Maximum zone-centre phonon frequency without LO shift and lattice parameter b of crystals of space group Immm that contain nitrogen

The maximum zone-centre phonon frequency without LO shift and lattice parameter b shown below were computed for 10 crystals of space group Immm that contain nitrogen using SevenNet-l3i5 in SevenNet 0.13.0.

```json
[
  {"crystal": "Sc3Ti2N3O4", "max. phonon at Γ, no LO shift (cm⁻¹)": 832, "b (Å)": 3.9472},
  {"crystal": "V2CrN3", "max. phonon at Γ, no LO shift (cm⁻¹)": 501, "b (Å)": 4.1152},
  {"crystal": "Sc3Hf2N3O4", "max. phonon at Γ, no LO shift (cm⁻¹)": 859, "b (Å)": 4.2145},
  {"crystal": "Ti2CrN3", "max. phonon at Γ, no LO shift (cm⁻¹)": 553, "b (Å)": 4.2569},
  {"crystal": "Sc3Zr2N3O4", "max. phonon at Γ, no LO shift (cm⁻¹)": 846, "b (Å)": 4.2646},
  {"crystal": "ZrTi2V2N5", "max. phonon at Γ, no LO shift (cm⁻¹)": 583, "b (Å)": 4.2795},
  {"crystal": "Ti2MoN3", "max. phonon at Γ, no LO shift (cm⁻¹)": 497, "b (Å)": 4.3052},
  {"crystal": "Ti2TaN3", "max. phonon at Γ, no LO shift (cm⁻¹)": 517, "b (Å)": 4.3215},
  {"crystal": "Sc2Al2InN5", "max. phonon at Γ, no LO shift (cm⁻¹)": 707, "b (Å)": 4.5163},
  {"crystal": "Zr2HfCN2", "max. phonon at Γ, no LO shift (cm⁻¹)": 572, "b (Å)": 4.6216}
]
```

Within this table, the maximum zone-centre phonon frequency without LO shift and the lattice parameter b show no clear relation to each other. At one end of the range stands Sc3Hf2N3O4, with a maximum zone-centre phonon frequency without LO shift of 859 cm⁻¹, and at the other Ti2MoN3, with 497 cm⁻¹.